**Crystals that contain indium: Grüneisen parameter and elastic constant C13**

This table contains calculated values of the Grüneisen parameter and elastic constant C13 for 9 crystals that contain indium. The calculations were made with PET-OMAD-S in UPET.

| crystal | structure | Grüneisen parameter at 300 K | C13 (GPa) |
|---|---|---|---|
| InAlN2 | I-42d | 0.6 | 133.12 |
| In3P2N | I-4m2 | 0.7 | 66.08 |
| InNi | P6/mmm | 1.8 | 63.19 |
| AlIn4P5 | I-4m2 | 0.6 | 54.67 |
| AgInTe2 | R-3m | 2.2 | 47.13 |
| In2CdSe4 | I-4 | 0.6 | 23.07 |
| ZnIn2Te4 | I-4 | 0.6 | 22.91 |
| GaInCdTe4 | I-4 | 0.5 | 21.05 |
| Li3In2 | R-3m | 1.4 | 5.98 |

For these crystals, the Grüneisen parameter shows no clear dependence on the elastic constant C13. An elastic constant C13 of 133.12 GPa is calculated for InAlN2, the highest value in the table. The lowest, 5.98 GPa, belongs to Li3In2.